For 11 crystals of three elements, the table gives the band gaps as calculated with PBE0. The calculations were run in VASP. I should mention that the geometries were relaxed with r2SCAN before these calculations were done. The mean atomic mass is given by the formula alone, so it is not a calculated result.

\begin{tabular}{lrrr}
\hline
crystal & structure & mean atomic mass (u) & band gap (eV) \\
\hline
ZrZnO3 & R-3 & 40.92 & 6.4 \\
SnSiO4 & Pmmm & 35.13 & 4.4 \\
Rb2KBi & F-43m & 104.75 & 1.3 \\
InCuSe2 & I-42d & 84.08 & 1.3 \\
Cu2PbS2 & I4/mmm & 79.68 & 1.6 \\
HfGeO4 & C2/m & 52.52 & 6.2 \\
AlBN2 & Pca2\_1 & 16.45 & 6.8 \\
ZrSn3O8 & I-42m & 47.95 & 4.2 \\
MnCdTe2 & R3m & 105.64 & 2.1 \\
ScAsO4 & I4\_1/amd & 30.65 & 6.6 \\
Zn6Se5S & R3 & 68.27 & 3.3 \\
\hline
\end{tabular}

For the 5 crystals that contain oxygen, the average band gap is 5.6 eV. For all the others it is 2.7 eV. Looking down the columns, the crystals with the larger band gap usually have the lower mean atomic mass. This does not hold for MnCdTe2 and InCuSe2. Although MnCdTe2 has a larger band gap, 2.1 eV against 1.3 eV, its mean atomic mass of 105.64 u is higher than the 84.08 u of InCuSe2.